### Computed density, volume per atom and formation energy across crystals of space group R3

The table lists the density, volume per atom and formation energy of 11 crystals of space group R3, calculated with MACE-MPA-0 in MACE.

| crystal | density (g/cm³) | volume per atom (Å³) | formation energy (eV/atom) |
|---|---|---|---|
| MgCdSiGeO6 | 5.343 | 10.361 | −2.190 |
| LuAl2BiO6 | 8.046 | 11.019 | −2.836 |
| MgZnSn2O6 | 5.957 | 11.794 | −1.958 |
| NaTi2BiO6 | 5.807 | 12.115 | −2.579 |
| KLiTa2O6 | 6.510 | 12.853 | −2.795 |
| Zn5CdO6 | 5.665 | 13.076 | −1.489 |
| ZnSn2PbO6 | 7.688 | 13.089 | −1.550 |
| Al2In2S3O3 | 4.860 | 14.615 | −1.342 |
| Al3Pd3PtGe | 9.376 | 14.786 | −0.827 |
| Si7C | 2.736 | 15.829 | 0.273 |
| Al2GaInSe6 | 5.172 | 22.872 | −0.589 |

Crystals with a higher formation energy tend to have a larger volume per atom as well. A departure from this pattern appears for MgCdSiGeO6 and KLiTa2O6. The formation energy is higher for MgCdSiGeO6 (−2.190 eV/atom) than for KLiTa2O6 (−2.795 eV/atom), yet the volume per atom is smaller for MgCdSiGeO6 (10.361 Å³) than for KLiTa2O6 (12.853 Å³).

These calculations do not establish that every crystal considered here can be made. Some are known only on paper.